Young's modulus and transverse speed of sound for a set of crystals of space group P6_3/mmc

The table below lists the Young's modulus and transverse speed of sound of 14 crystals of space group P6_3/mmc. All values were calculated with r2SCAN in GPAW.

```
crystal,Young's modulus (GPa),transverse speed of sound (km/s)
Na3Sb,34.1,2.3
NaAuTe,34.2,1.3
CsLiS,42.3,2.3
RbLiS,47.5,2.7
KLiS,52.5,3.4
NaCuAs,55.5,2.2
NaLiS,59.8,3.6
Li2S,61.8,3.9
NaBeAs,89.2,3.4
Al,100.8,3.7
Si,164.0,5.4
AlN,333.1,6.2
MoB2,551.8,5.8
C,1183.9,12.5
```

Looking down the table, one sees that the transverse speed of sound mostly follows the Young's modulus: crystals with a higher Young's modulus usually have a higher transverse speed of sound. NaCuAs is an exception to this trend: its Young's modulus is higher than that of RbLiS (55.5 GPa against 47.5 GPa), yet its transverse speed of sound is lower (2.2 km/s against 2.7 km/s). The Young's modulus decreases at each step of the series NaLiS 59.8 GPa, KLiS 52.5 GPa, RbLiS 47.5 GPa, CsLiS 42.3 GPa, in which one element moves down its group while the rest stays the same.